# Point defects in crystals that contain oxygen: maximum gap near the Fermi level, maximum shift of a host atom, defect formation energy and outward shift of the neighbours

The values in this table are maximum gap near the Fermi level, maximum shift of a host atom, defect formation energy and outward shift of the neighbours for 9 point defects in crystals that contain oxygen, calculated in VASP at the PBE level.

| crystal | crystal structure | defect | max. gap near the Fermi level (eV) | max. shift of a host atom (Å) | defect formation energy (eV) | mean outward shift of neighbours (Å) |
|---|---|---|---|---|---|---|
| AlGa2InO6 | R3 | Ga vacancy (site 1 of 2), cell of 39 atoms | 2.284 | 0.26 | 8.79 | 0.182 |
| MgAlInO4 | R3m | In vacancy, cell of 27 atoms | 2.456 | 0.35 | 8.35 | 0.224 |
| TiGeO4 | Cmmm | O vacancy (next to 1 Ge and 2 Ti), cell of 23 atoms | 1.101 | 0.70 | 4.08 | -0.145 |
| ScInO3 | R32 | O vacancy (site 1 of 2), cell of 39 atoms | 2.182 | 0.31 | 3.86 | -0.078 |
| Mg2Zn3O5 | R3m | Zn-on-Mg antisite (site 2 of 2), cell of 30 atoms | 1.127 | 0.04 | 2.36 | 0.023 |
| ZnCdGe2O6 | R3 | Cd-on-Zn antisite, cell of 40 atoms | 1.688 | 0.12 | 0.64 | 0.115 |
| TiSiO4 | Cmmm | Ti-on-Si antisite, −2% biaxial strain in the (001) plane, cell of 24 atoms | 1.456 | 0.20 | -0.98 | 0.122 |
| Mg2ZnCdO4 | Pm | Mg-on-Zn antisite, cell of 32 atoms | 1.297 | 0.03 | -2.45 | -0.020 |
| AlInCu2O4 | P-3m1 | Al-on-In antisite, cell of 32 atoms | 0.799 | 0.20 | -4.10 | -0.197 |

The maximum gap near the Fermi level and the outward shift of the neighbours broadly move together here. A larger maximum gap near the Fermi level usually means a larger outward shift of the neighbours, though not in every case. The O vacancy in ScInO3 goes against this. Its maximum gap near the Fermi level is larger than that of the Zn-on-Mg antisite in Mg2Zn3O5 (2.182 eV against 1.127 eV), yet its outward shift of the neighbours is smaller (-0.078 Å against 0.023 Å). The In vacancy in MgAlInO4 has the largest outward shift of the neighbours, at 0.224 Å, while the Al-on-In antisite in AlInCu2O4 has the smallest, at -0.197 Å.